Using UPET with PET-OMAD-S, we calculated the outward shift of the neighbours, defect formation energy and maximum shift of a host atom of 8 point defects in crystals that contain niobium, and the results are collected in the table.

| crystal | crystal structure | defect | mean outward shift of neighbours (Å) | defect formation energy (eV) | max. shift of a host atom (Å) |
|---|---|---|---|---|---|
| Ti3NbSi2C2 | Pmm2 | Ti vacancy (site 1 of 3), cell of 31 atoms | 0.18 | 3.5 | 0.23 |
| TaNbCN | R3m | Ta vacancy, cell of 27 atoms | 0.04 | 2.5 | 0.14 |
| TaNbMoSi6 | P2 | Si vacancy (next to 1 Mo, 1 Nb, 9 Si and 3 Ta), cell of 35 atoms | -0.03 | 1.9 | 0.12 |
| Hf2Ti3NbC6 | C2/m | C vacancy (next to 2 Hf, 1 Nb and 3 Ti), cell of 23 atoms | 0.07 | 1.2 | 0.12 |
| HfTa2NbC4 | P2/m | C vacancy (next to 1 Hf, 2 Nb and 3 Ta), cell of 31 atoms | 0.08 | 0.6 | 0.10 |
| NbSi2 | I4/mmm | Si-on-Nb antisite, cell of 27 atoms | 0.06 | 1.7 | 0.06 |
| TiNbAl6 | C2/m | Al vacancy (next to 8 Al, 2 Nb and 2 Ti), cell of 23 atoms | -0.02 | 2.2 | 0.05 |
| TaNbC | P3m1 | Ta-on-Nb antisite, cell of 27 atoms | -0.01 | -0.2 | 0.01 |

The Ti vacancy in Ti3NbSi2C2 has the largest maximum shift of a host atom in the table, at 0.23 Å, and the Ta-on-Nb antisite in TaNbC the smallest, at 0.01 Å. Across the table, maximum shift of a host atom mostly increases along with defect formation energy, so a higher defect formation energy tends to mean a larger maximum shift of a host atom. Consider the Al vacancy in TiNbAl6 and the C vacancy in Hf2Ti3NbC6. Although the defect formation energy of the Al vacancy in TiNbAl6 is higher (2.2 eV against 1.2 eV), its maximum shift of a host atom is smaller: 0.05 Å against 0.12 Å. Neutral defects only, with energies for atoms exchanged with the pure elements.